# Table of distance to the site's neighbours, change in volume per atom and density of states near the Fermi level: point defects in crystals that contain aluminium

For 12 point defects in crystals that contain aluminium, the distance to the site's neighbours, change in volume per atom and density of states near the Fermi level below were computed with PBEsol using the unnamed code.

| crystal | crystal structure | defect | mean distance to neighbours (Å) | change in volume (%) | DOS within 0.4 eV of the Fermi level (states/eV per atom) |
|---|---|---|---|---|---|
| Al3AsN2 | I-4m2 | 20% Se, −0.75% biaxial strain in the (001) plane | 2.396 | 0.1 | 0.115 |
| Zr2Al4C5 | R-3m | N-doped, cell of 33 atoms | 2.051 | -0.9 | 0.115 |
| AlB2 | P6/mmm | Ga-doped, cell of 72 atoms | 1.967 | 2.4 | 0.127 |
| Al3Pt2 | P-3m1 | Zn-doped, cell of 45 atoms | 2.796 | 0.0 | 0.199 |
| TaNb3Al12 | P2/m | Ge-doped, cell of 32 atoms | 2.816 | 0.0 | 0.219 |
| Al2Cu | I4/mcm | 25% Cd | 2.695 | 7.9 | 0.310 |
| AlNi | CsCl type | Cd-doped, cell of 32 atoms | 2.630 | 3.0 | 0.405 |
| TiAlMo2C2 | P6_3/mmc | 25% V | 2.013 | -1.5 | 0.443 |
| Al | fcc | 6.25% Ta | 2.829 | -0.4 | 0.455 |
| TiAl3 | I4/mmm | Mn-doped, cell of 36 atoms | 2.774 | -1.2 | 0.460 |
| AlRu | CsCl type | Co-doped, cell of 32 atoms | 2.549 | -0.8 | 0.762 |
| AlInIr6 | P4/mmm | Pd-doped, cell of 32 atoms | 2.791 | 0.1 | 0.954 |

Al2Cu with 25% Cd has the largest change in volume per atom in the table, 7.9 %, and TiAlMo2C2 with 25% V the smallest, -1.5 %. In this table, change in volume per atom and density of states near the Fermi level show no clear relation.